The table lists the surface energy and mean nearest-neighbour distance of 11 films that contain nickel, calculated with PET-MAD-S 1.6 in UPET.

```
crystal	crystal structure	film	surface energy (J/m²)	mean nearest-neighbour distance (Å)
NiPtSi2(010)	Pmc2_1	5.9 Å	2.2	2.30
LiNiO2(001)	I4_1/amd	6.2 Å	1.6	1.91
NiO2(110)	I4/m	13.3 Å	0.8	1.84
Ni3Si(111)	Cu3Au type	8.1 Å	2.1	2.41
NbNi2Ge(100)	Pmmn	4.0 Å	2.1	2.38
NiSi2(111)	fluorite	9.3 Å	1.3	2.31
NiCu3(110)	Pmmm	6.2 Å	1.8	2.46
YNi(010)	Pnma	8.1 Å	1.4	2.56
YNi2B2C(100)	I4/mmm	3.5 Å	2.2	1.80
NiGe(010)	Pnma	3.5 Å	1.3	2.31
Co2NiSi6(100)	Immm	7.5 Å	1.7	2.28
```

The table shows no clear relation between surface energy and mean nearest-neighbour distance. The largest mean nearest-neighbour distance belongs to YNi(010) with 2.56 Å, the smallest mean nearest-neighbour distance to YNi2B2C(100) with 1.80 Å.